### Computed outward shift of the neighbours, maximum shift of a host atom and defect formation energy for point defects in crystals that contain tellurium

This table gives calculated outward shift of the neighbours, maximum shift of a host atom and defect formation energy for 7 point defects in crystals that contain tellurium. The calculations used r2SCAN and were run in VASP.

| crystal | crystal structure | defect | mean outward shift of neighbours (Å) | max. shift of a host atom (Å) | defect formation energy (eV) |
|---|---|---|---|---|---|
| ZnCdTe2 | P3m1 | Te vacancy (next to 1 Cd and 3 Zn), cell of 35 atoms | -0.2 | 1.83 | 3.210 |
| CdHgTeSe | Pmm2 | Se vacancy, cell of 31 atoms | -0.1 | 0.90 | 2.160 |
| TaReTe2S2 | Imm2 | S-on-Re antisite, cell of 24 atoms | -0.1 | 0.29 | 2.271 |
| Ge4Te3Se | Cm | Se-on-Te antisite (site 1 of 2), cell of 24 atoms | -0.1 | 0.11 | -0.178 |
| Mg2Cd3Te5 | R3m | Te vacancy (site 3 of 5), cell of 29 atoms | -0.3 | 0.53 | 4.161 |
| NaSbTe2 | R-3m | Te-on-Na antisite, cell of 28 atoms | 0.0 | 0.10 | 2.498 |
| SnPb4TeSe4 | R3m | Se-on-Pb antisite (site 3 of 4), cell of 30 atoms | 0.1 | 0.22 | 2.700 |

Crystals with a larger maximum shift of a host atom generally have a smaller outward shift of the neighbours. The tendency does not hold for the Te vacancy in ZnCdTe2 and the Te vacancy in Mg2Cd3Te5: the Te vacancy in ZnCdTe2 has the larger maximum shift of a host atom of the two, 1.83 Å against 0.53 Å, but its outward shift of the neighbours, -0.2 Å, is larger than that of the Te vacancy in Mg2Cd3Te5, -0.3 Å.